### Computed volume per atom and Poisson's ratio for crystals that contain tantalum

Calculations with r2SCAN in VASP have now been completed for 6 crystals that contain tantalum, and the table presents the resulting volume per atom and Poisson's ratio.

| crystal | structure | volume per atom (Å³) | Poisson's ratio |
|---|---|---|---|
| Ta2NbP3 | P-3m1 | 16.13 | 0.286 |
| TaP | rock salt | 16.06 | 0.293 |
| TaTe4 | P4/mcc | 30.30 | 0.243 |
| Ta2O5 | Pmmn | 13.87 | 0.370 |
| TaCo | CsCl type | 14.50 | 0.305 |
| KTaO2 | P6_3/mmc | 12.60 | 0.237 |

Of the crystals in the table, TaTe4 has the largest volume per atom, at 30.30 Å³, and KTaO2 the smallest, at 12.60 Å³. The data do not show any evident connection between the volume per atom and the Poisson's ratio.